Computed volume per atom, effective electron mass and minimum direct gap of selected crystals of space group F-43m

Listed below are the volume per atom, effective electron mass and minimum direct gap of 6 crystals of space group F-43m. All values were obtained from TPSS calculations in VASP.

```
crystal      volume per atom (Å³)  electron mass (mₑ)  minimum direct gap (eV)
LaTiAlSnO6                  11.47               1.423                     2.11
CsRbAgAsCl6                 28.81               0.351                     2.41
CsRbAgSbCl6                 31.29               0.363                     2.46
BaCaZrTiO6                  13.34               0.614                     2.49
SrCaZrTiO6                  13.02               0.608                     2.53
BaSrHfSnO6                  14.17               0.343                     4.03
```

A larger effective electron mass is mostly accompanied by a smaller volume per atom in this table. CsRbAgSbCl6 and BaSrHfSnO6 do not follow this trend. CsRbAgSbCl6 has the larger effective electron mass (0.363 mₑ against 0.343 mₑ), but its volume per atom is larger (31.29 Å³ against 14.17 Å³).